I calculated the product of resistivity and mean free path, volume per atom and Drude plasma energy of 7 crystals of two elements with revPBE in VASP and list the results in the table below. The column of mean atomic masses reflects only the composition given by each formula, not the calculations.

| crystal | resistivity × mean free path (×10⁻¹⁶ Ω m²) | volume per atom (Å³) | mean atomic mass (u) | Drude plasma energy (eV) |
|---|---|---|---|---|
| AuW (CsCl type) | 6.089 | 16.9 | 190.41 | 5.91 |
| WMo (CsCl type) | 7.336 | 16.0 | 139.90 | 7.40 |
| TaMo (CsCl type) | 7.014 | 17.0 | 138.45 | 7.77 |
| TiMo (CsCl type) | 3.738 | 16.1 | 71.91 | 8.21 |
| AlRu (CsCl type) | 5.705 | 13.7 | 64.03 | 7.59 |
| AlNi (P4/mmm) | 7.473 | 12.3 | 42.84 | 7.03 |
| TiN (rock salt) | 6.112 | 9.7 | 30.94 | 7.56 |

TaMo shows the largest volume per atom in the table, 17.0 Å³, while TiN shows the smallest, 9.7 Å³. Crystals with a higher mean atomic mass tend to have a larger volume per atom as well. An exception is found for AuW and TaMo: the mean atomic mass of AuW is higher (190.41 u against 138.45 u), yet its volume per atom is smaller (16.9 Å³ against 17.0 Å³).